For 10 films with (010) faces, the minimum direct gap, electron affinity and surface energy were calculated with PBEsol in the unnamed plane-wave code and are given in the table.

<table>
<tr><th>crystal</th><th>crystal structure</th><th>film</th><th>minimum direct gap (eV)</th><th>electron affinity (eV)</th><th>surface energy (J/m²)</th></tr>
<tr><td>BaMgF4(010)</td><td>Cmc2_1</td><td>14.6 Å</td><td>6.7</td><td>1.4</td><td>0.3</td></tr>
<tr><td>BaZnF4(010)</td><td>Cmc2_1</td><td>21.8 Å</td><td>4.7</td><td>2.6</td><td>0.3</td></tr>
<tr><td>Mg2Zn3Te5(010)</td><td>R3m</td><td>8.7 Å</td><td>2.2</td><td>3.3</td><td>0.3</td></tr>
<tr><td>SrAgBiSe3(010)</td><td>P2_1/m</td><td>4.2 Å</td><td>1.6</td><td>3.6</td><td>0.4</td></tr>
<tr><td>TaAlO4(010)</td><td>Pbcn</td><td>11.3 Å</td><td>3.4</td><td>3.7</td><td>1.3</td></tr>
<tr><td>AlGa2In2P5(010)</td><td>Cm</td><td>4.0 Å</td><td>2.0</td><td>3.8</td><td>0.6</td></tr>
<tr><td>Al2Ga3InSb6(010)</td><td>Cm</td><td>19.7 Å</td><td>0.5</td><td>4.1</td><td>0.6</td></tr>
<tr><td>GaInN2(010)</td><td>Cm</td><td>6.7 Å</td><td>0.9</td><td>4.6</td><td>1.5</td></tr>
<tr><td>NbVO5(010)</td><td>Cm</td><td>7.4 Å</td><td>2.0</td><td>5.0</td><td>0.5</td></tr>
<tr><td>PbO2(010)</td><td>Pbcn</td><td>14.8 Å</td><td>0.3</td><td>7.1</td><td>1.0</td></tr>
</table>

The values of minimum direct gap span from 6.7 eV for BaMgF4(010) down to 0.3 eV for PbO2(010). The minimum direct gap tends to fall as the electron affinity rises across the table. Compared with Al2Ga3InSb6(010), NbVO5(010) goes against the tendency. Its electron affinity is larger (5.0 eV against 4.1 eV), but its minimum direct gap is larger (2.0 eV against 0.5 eV).